### Calculated surface energy and density of states near the Fermi level of films with (100) faces

The following data cover 12 films with (100) faces. Their surface energy and density of states near the Fermi level were calculated with r2SCAN, using the unnamed plane-wave code.

```
crystal          crystal structure    film  surface energy (J/m²)  DOS within 0.2 eV of the Fermi level (states/eV per atom)
TaW(100)                      Cmmm  14.4 Å                   3.70                                                        0.9
VNi3(100)                   I4/mmm   7.1 Å                   2.98                                                        1.2
Zr2WSi2(100)                P4/mbm  13.3 Å                   2.65                                                        0.6
Nb7Ru(100)                  I4/mmm   9.1 Å                   2.39                                                        0.9
VAl3(100)                   I4/mmm   7.5 Å                   2.11                                                        0.7
V2CoRuGe2(100)              Pmn2_1   7.6 Å                   1.86                                                        0.8
TiTaSi2Ge2(100)                 C2   8.5 Å                   1.74                                                        0.5
PdSi(100)                     Pnma  13.9 Å                   1.67                                                        0.4
NiSi(100)                     Pmmn   4.4 Å                   1.61                                                        0.3
Si2GeSnC2(100)               I-4m2   6.9 Å                   1.42                                                        0.2
LaRhSi3(100)                  I4mm   8.5 Å                   1.22                                                        0.4
BaSi(100)                     Cmcm  12.3 Å                   0.90                                                        0.6
```

Of the crystals listed, TaW(100) has the highest surface energy (3.70 J/m²) and BaSi(100) the lowest surface energy (0.90 J/m²). On the whole, a higher density of states near the Fermi level goes with a higher surface energy. Compare BaSi(100) with PdSi(100): the density of states near the Fermi level is 0.6 states/eV per atom for BaSi(100) and 0.4 states/eV per atom for PdSi(100), so higher for BaSi(100), whereas the surface energy of BaSi(100), 0.90 J/m², is lower than that of PdSi(100), 1.67 J/m². The comparison of V2CoRuGe2(100) with Zr2WSi2(100) gives a further exception. The density of states near the Fermi level is 0.8 states/eV per atom for V2CoRuGe2(100) and 0.6 states/eV per atom for Zr2WSi2(100), so V2CoRuGe2(100) has the higher density of states near the Fermi level, yet its surface energy of 1.86 J/m² is lower than the value of 2.65 J/m² for Zr2WSi2(100). The mean surface energy is 1.60 J/m² for the 7 crystals that contain silicon and 2.61 J/m² for the remainder.